**Formation energy and band gap across crystals that contain zinc**

The formation energy and band gap in this table come from PBEsol calculations in the unnamed code and cover 8 crystals that contain zinc.

| crystal | formation energy (eV/atom) | band gap (eV) |
|---|---|---|
| ZnCu7 (P2/m) | −0.027 | 0.0 |
| ZnAu2SnTe4 (I-42m) | −0.113 | 0.0 |
| ZnNi2HgSb4 (P-3m1) | −0.119 | 0.0 |
| ZnMoN2 (P6_3/mmc) | −0.408 | 0.2 |
| Zn7CdO8 (Amm2) | −1.394 | 0.4 |
| ZnSnO3 (R-3) | −1.583 | 1.4 |
| Li4NbZn3O8 (R-3m) | −1.874 | 0.0 |
| Ca3ZnO4 (P4/mmm) | −2.575 | 2.4 |

The 4 crystals that contain oxygen have a mean band gap of 1.1 eV. The others average 0.1 eV. As a rule, the higher the formation energy, the smaller the band gap, although the trend is not strict. One exception is ZnMoN2: its formation energy is higher than that of Li4NbZn3O8 (−0.408 eV/atom against −1.874 eV/atom), yet its band gap is larger (0.2 eV against 0.0 eV). Band gaps from PBEsol usually fall below the measured ones.